**Crystals that contain copper: minimum direct gaps**

The table lists the minimum direct gaps of 8 crystals that contain copper, calculated with r2SCANh in the unnamed plane-wave code. Before these calculations, the structures were relaxed with PBEsol, which is a different method. The mean atomic mass follows from the formula alone and does not come from the calculations.

\begin{tabular}{lrr}
\hline
crystal & mean atomic mass (u) & minimum direct gap (eV) \\
\hline
Cs2CuAuO2 (C2/m) & 93.06 & 2.1 \\
Y2TlCuS4 (Cmcm) & 71.75 & 2.0 \\
CsY2CuS4 (Cmcm) & 62.81 & 1.9 \\
RbY2CuS4 (Cmcm) & 56.88 & 1.9 \\
InCuO2 (R-3m) & 52.59 & 2.2 \\
KY2CuS4 (Cmcm) & 51.09 & 1.9 \\
NaY2CuS4 (Cmcm) & 49.07 & 1.8 \\
Cu2O (Pn-3m) & 47.70 & 1.7 \\
\hline
\end{tabular}

Crystals with a higher mean atomic mass tend to have a larger minimum direct gap as well. A departure from this pattern appears for Y2TlCuS4 and InCuO2. The mean atomic mass is higher for Y2TlCuS4 (71.75 u) than for InCuO2 (52.59 u), yet the minimum direct gap is smaller for Y2TlCuS4 (2.0 eV) than for InCuO2 (2.2 eV). The minimum direct gap is largest for InCuO2 and smallest for Cu2O.